Here 7 crystals of two elements are compared by their mean nearest-neighbour distance, density and Young's modulus, each value calculated with vdW-DF-cx as implemented in SIESTA.

| crystal | mean nearest-neighbour distance (Å) | density (g/cm³) | Young's modulus (GPa) |
|---|---|---|---|
| Sb2Te3 (R-3m) | 3.0679 | 6.35 | 69 |
| CoSi2 (fluorite) | 2.3194 | 4.97 | 188 |
| GaS (NiAs type) | 2.6481 | 4.58 | 108 |
| SnS2 (R-3m) | 2.6091 | 4.35 | 59 |
| ZrS2 (CdI2 type) | 2.5581 | 3.95 | 72 |
| GaS (R-3m) | 2.3676 | 3.85 | 55 |
| MgS (P6_3mc) | 2.4759 | 2.00 | 48 |

Next, set Young's modulus against density. On the whole, the crystals with a higher Young's modulus are those with a higher density. GaS (NiAs type) runs against this trend. Its Young's modulus is higher than that of Sb2Te3 (108 GPa against 69 GPa), yet its density is lower (4.58 g/cm³ against 6.35 g/cm³). Reading down the column, CoSi2 has the highest Young's modulus, 188 GPa, and MgS the lowest, 48 GPa.